The table lists the band gaps of 6 crystals that contain gallium, calculated with LDA in Quantum ESPRESSO. Before these calculations, the crystal structures had been relaxed with PBEsol. The mean atomic mass follows from the formula alone and was not calculated.

| crystal | mean atomic mass (u) | band gap (eV) |
|---|---|---|
| Al2GaBN4 (I-4) | 24 | 3.02 |
| YSc2Ga2N5 (R-3m) | 39 | 0.87 |
| AlGaInN3 (P3m1) | 42 | 0.84 |
| Ga4InSb3As2 (I-4m2) | 91 | 0.00 |
| Ga4InSb5 (R3m) | 100 | 0.00 |
| La2MnGa6 (Fm-3m) | 83 | 0.00 |

A larger band gap tends to go with a lower mean atomic mass. Mean band gap: 1.58 eV for the 3 crystals that contain nitrogen, 0.00 eV for the others. Some of these crystals exist only on paper, and calculations like these cannot tell whether all of them can be made.